### Calculated elastic constant C33 and minimum optical phonon frequency for crystals of three elements

Using SevenNet-l3i5+D3(BJ) in SevenNet, we computed the elastic constant C33 and minimum optical phonon frequency of 9 crystals of three elements. The table summarizes these results.

\begin{tabular}{lrr}
\hline
crystal & C33 (GPa) & min. optical phonon at Γ (cm⁻¹) \\
\hline
Pt2SnS6 (P-31m) & 33 & 68.13 \\
CsRbCl2 (P4/mmm) & 39 & 35.50 \\
In2TeSe (P6\_3mc) & 41 & 16.08 \\
Li3AgBr4 (R-3m) & 60 & 35.73 \\
Li3AgCl4 (R-3m) & 70 & 50.64 \\
Ba2Hf7Se16 (R-3) & 87 & 41.80 \\
Li8GeO6 (R-3) & 198 & 214.81 \\
Ge5SnN8 (I-4) & 230 & 101.83 \\
Sc4InN5 (I4/mmm) & 361 & 108.34 \\
\hline
\end{tabular}

Crystals with a higher elastic constant C33 tend to have a higher minimum optical phonon frequency. The trend is not strict. Li3AgBr4 and Pt2SnS6 run against this trend. Li3AgBr4 has the higher elastic constant C33 (60 GPa against 33 GPa). Yet its minimum optical phonon frequency is lower (35.73 cm⁻¹ against 68.13 cm⁻¹). Li8GeO6 has the highest minimum optical phonon frequency in the table, at 214.81 cm⁻¹. In2TeSe has the lowest, at 16.08 cm⁻¹.